### Young's modulus, Debye temperature, formation energy and longitudinal speed of sound of crystals that contain oxygen

With MACE-MPA-0 in MACE 0.3.16, the Young's modulus, Debye temperature, formation energy and longitudinal speed of sound were calculated for 13 crystals that contain oxygen. The results are listed in the table.

```
crystal,Young's modulus (GPa),elastic Debye temperature (K),formation energy (eV/atom),longitudinal speed of sound (km/s)
Sr2ZrSnO6 (Fm-3m),215.4,533.39,-2.87,6.8
Li4Al3GaO8 (C2),129.2,627.71,-2.69,7.4
ScZn2Al3O8 (R-3m),222.9,674.48,-2.80,8.2
MgZn3Si4O12 (C2),126.9,539.42,-2.54,6.3
Zr3Hf2O10 (C2/m),240.4,507.52,-3.53,6.8
BaSc2HfO6 (Pmc2_1),160.3,436.75,-3.43,6.0
La5YTa2O14 (C2/m),168.7,416.05,-3.54,5.6
Al2In2CdHgO8 (Pm),100.8,335.13,-1.90,5.3
Si3GeO8 (C2/m),443.4,1011.00,-2.52,10.4
HfO2 (fluorite),290.0,483.67,-3.66,6.1
MgZnRh4O8 (F-43m),112.4,373.13,-1.22,5.8
Na3InO2 (Pmmm),59.1,338.80,-1.04,4.5
ZnSiBi2O6 (R3),70.4,255.95,-1.79,3.9
```

In most cases, a higher formation energy goes with a lower Young's modulus. Exceptions may occur. Si3GeO8 is an exception. Its formation energy is higher than that of BaSc2HfO6 (−2.52 eV/atom against −3.43 eV/atom). Yet its Young's modulus, 443.4 GPa, is higher than that of BaSc2HfO6, 160.3 GPa.